This table holds calculated minimum optical phonon frequency and mean nearest-neighbour distance for 10 crystals that contain oxygen. The method was MACE-MPA-0, and the program was MACE 0.3.16.

\begin{tabular}{lrrr}
\hline
crystal & structure & min. optical phonon at Γ (cm⁻¹) & mean nearest-neighbour distance (Å) \\
\hline
Ti2Ge3SnO9 & P4/mmm & -258 & 2.099 \\
NaCaNbBiO6 & F-43m & -220 & 2.215 \\
La2ScAlO6 & Fm-3m & -219 & 2.080 \\
Al2FeRuO6 & C2/m & -213 & 1.877 \\
In2Cu2O5 & P6\_3/mmc & -173 & 2.029 \\
Sr3Cd2O5 & Immm & -111 & 2.294 \\
Sr2PtS2O2 & Imm2 & -88 & 2.285 \\
LaBO3 & P2\_1/m & -34 & 1.587 \\
MgZn2SnO4 & Pm & 70 & 2.025 \\
RbLiBi2O6 & R3 & 86 & 2.186 \\
\hline
\end{tabular}

The minimum optical phonon frequency and the mean nearest-neighbour distance show no clear relation in this table. The mean nearest-neighbour distance is largest for Sr3Cd2O5 and smallest for LaBO3. The two values are 2.294 Å and 1.587 Å. Negative entries in the table are imaginary frequencies. Such a mode shows that the structure is not stable as given.